**Tabulated change in volume per atom and distance to the site's neighbours for point defects in crystals that contain titanium**

For 14 point defects in crystals that contain titanium, the change in volume per atom and distance to the site's neighbours were computed with Quantum ESPRESSO 7.5 using PBEsol. The values are collected in the table below.

| crystal | crystal structure | defect | change in volume (%) | mean distance to neighbours (Å) |
|---|---|---|---|---|
| Ti3Au | Pm-3n | 4.17% Hf | 1.0 | 2.9679 |
| HfTiGe2 | Pmma | 25% Zr | 0.2 | 2.9158 |
| ZrTiVN3 | P3m1 | 16.7% Cl | 10.9 | 2.6732 |
| TiAlRu2 | Heusler | Mn-doped, cell of 32 atoms | 0.0 | 2.6410 |
| TiNbPd2Si2 | Pmn2_1 | 25% As | 1.5 | 2.6099 |
| Ti4C3 | R-3m | Cd-doped, cell of 28 atoms | 1.4 | 2.3481 |
| ZrTiPb2O6 | I4mm | 16.7% F | 3.9 | 2.2344 |
| HfTiBN | R3m | 14.3% C | 0.4 | 2.2256 |
| Ti4CN3 | Pm-3m | O-doped, cell of 32 atoms | 0.0 | 2.1897 |
| Li4ZrTiO6 | C2 | 8.33% Mg | 0.4 | 2.1094 |
| HfTiPb2O6 | Pmm2 | 8.33% F | 0.4 | 2.0803 |
| Sr3Ti2O7 | I4/mmm | Ta-doped, cell of 24 atoms | 2.4 | 1.9774 |
| Sr3ZrTi2O9 | P-3m1 | Nb-doped, cell of 45 atoms | 1.2 | 1.9717 |
| TiSi3O8 | P2/m | 6.25% N | 0.8 | 1.8177 |

The distance to the site's neighbours ranges from 1.8177 Å for TiSi3O8 with 6.25% N to 2.9679 Å for Ti3Au with 4.17% Hf. Ordering the crystals by change in volume per atom does not bring any clear order into their values of distance to the site's neighbours. A mean distance to the site's neighbours of 2.0318 Å holds for the 6 crystals that contain oxygen, and one of 2.5714 Å for all other entries.